Crystals that contain indium and their calculated mean nearest-neighbour distance, Poisson's ratio, longitudinal speed of sound and estimated Vickers hardness

The table below lists the mean nearest-neighbour distance, Poisson's ratio, longitudinal speed of sound and estimated Vickers hardness of 12 crystals that contain indium, all calculated with MACE-MPA-0 in MACE.

```
crystal        structure  mean nearest-neighbour distance (Å)  Poisson's ratio  longitudinal speed of sound (km/s)  estimated Vickers hardness (GPa)
AlIn2BSb4          P-4m2                                2.623            0.334                               3.750                                 3
GaIn3Sb4            Amm2                                2.778            0.307                               3.542                                 3
GaIn2Sb3            P3m1                                2.776            0.304                               3.575                                 3
GaIn2B2Sb5          Imm2                                2.467            0.334                               3.752                                 3
Ga2In2Sb3As           Pm                                2.675            0.295                               3.722                                 3
In6Sb2As2PN           P1                                2.484            0.324                               3.873                                 3
In3As2P             P3m1                                2.629            0.325                               4.170                                 3
AlGaInSb2As           C2                                2.602            0.293                               4.028                                 4
InP          zinc blende                                2.589            0.318                               4.856                                 4
AlIn2P3            I-4m2                                2.493            0.306                               5.643                                 5
Al2InP2N              Pm                                2.163            0.320                               6.218                                 6
Al2GaIn2P5            Cm                                2.424            0.300                               6.035                                 6
```

The mean nearest-neighbour distance tends to run against the longitudinal speed of sound, being smaller for most crystals whose longitudinal speed of sound is higher. In3As2P and GaIn2B2Sb5 run against this tendency. Although the longitudinal speed of sound of In3As2P is higher, 4.170 km/s as against 3.752 km/s, its mean nearest-neighbour distance (2.629 Å) is larger than that of GaIn2B2Sb5 (2.467 Å). The largest mean nearest-neighbour distance in the table belongs to GaIn3Sb4, at 2.778 Å, while Al2InP2N has the smallest, at 2.163 Å.